This report covers 13 crystals that contain oxygen. Their band gap and mean nearest-neighbour distance were obtained from r2SCAN calculations carried out in the unnamed plane-wave code and are given in the following table. The mean atomic mass is given by the composition and is therefore independent of the calculations reported here.

| crystal | structure | mean atomic mass (u) | band gap (eV) | mean nearest-neighbour distance (Å) |
|---|---|---|---|---|
| LuAlO3 | cubic perovskite | 50 | 3.63 | 1.9787 |
| MnZn6O8 | Fm-3m | 38 | 2.05 | 2.0218 |
| Sr2TiMoO6 | Fm-3m | 42 | 0.00 | 2.1315 |
| HfTiO4 | I4_1/a | 48 | 3.70 | 1.8929 |
| ZrHfGe2O8 | C222 | 45 | 3.65 | 1.9224 |
| Zr2HfTiSi4O16 | C2 | 32 | 2.79 | 1.7229 |
| SrFeO3 | cubic perovskite | 38 | 0.00 | 2.0727 |
| ZnGeO2 | R-3m | 43 | 0.67 | 2.2266 |
| TiNbO4 | Cmmm | 34 | 0.00 | 1.9856 |
| ZnAl2PbO6 | P-6m2 | 42 | 0.00 | 2.0044 |
| Na2WO4 | Cmcm | 42 | 5.22 | 1.9243 |
| Zn3CdHg2O6 | Cm | 67 | 0.69 | 2.0528 |
| Sr4TaRhO8 | C2/m | 54 | 0.60 | 2.1245 |

In general, the larger the mean nearest-neighbour distance, the smaller the band gap, with some exceptions. This does not hold for ZnGeO2 and TiNbO4. The mean nearest-neighbour distance is 2.2266 Å for ZnGeO2 and 1.9856 Å for TiNbO4, while the band gap is 0.67 eV and 0.00 eV, so the band gap of ZnGeO2 is larger.